## Table of mean nearest-neighbour distance, energy above the bulk and layer spacing: sheets that contain magnesium

For each of 6 sheets that contain magnesium, the table lists the mean nearest-neighbour distance, energy above the bulk and layer spacing. These are computed values, obtained with PET-OMAD-S+D3(BJ) as implemented in UPET.

| crystal | form | mean nearest-neighbour distance (Å) | energy above the bulk (J/m²) | layer spacing (Å) |
|---|---|---|---|---|
| Mg3ICl5 | 2 layers | 2.52 | 0.27 | 6.09 |
| MgCd2Cl6 | 3 layers | 2.52 | 0.29 | 5.68 |
| MgCdCl4 | 2 layers | 2.51 | 0.29 | 5.69 |
| MgCl2 | 2 layers | 2.48 | 0.29 | 5.72 |
| MgZnCl4 | 2 layers | 2.45 | 0.30 | 5.70 |
| Mg2Al2Se5 | 2 layers | 2.44 | 0.43 | 15.65 |

On the whole, a higher energy above the bulk goes together with a smaller mean nearest-neighbour distance in this table.